For 6 point defects in crystals that contain lanthanum, the gap between filled and empty levels and maximum atomic spin moment were computed with r2SCAN. The program used was the unnamed code. The table summarises the results.

```
crystal	crystal structure	defect	gap between filled and empty levels (eV)	max. spin moment of an atom (μB)
LaBr3	P6_3/m	La vacancy, cell of 23 atoms	0.0	0.3
La3NbO7	Cmcm	Nb vacancy, cell of 43 atoms	0.0	0.9
La2ScInO6	P2_1/c	Pb-doped, cell of 40 atoms	0.2	0.2
LaNbO4	I4_1/a	25% Ce	1.0	0.9
La2O3	P-3m1	V-doped, cell of 45 atoms	1.5	1.4
LaAlO3	R-3c	Er-doped, cell of 40 atoms	2.1	2.9
```

The table suggests a connection between gap between filled and empty levels and maximum atomic spin moment. Crystals with a larger gap between filled and empty levels usually show a larger maximum atomic spin moment as well. The tendency does not hold for every pair. Compare Pb-doped La2ScInO6 and the Nb vacancy in La3NbO7: Pb-doped La2ScInO6 has the larger gap between filled and empty levels (0.2 eV against 0.0 eV), while its maximum atomic spin moment is smaller (0.2 μB against 0.9 μB).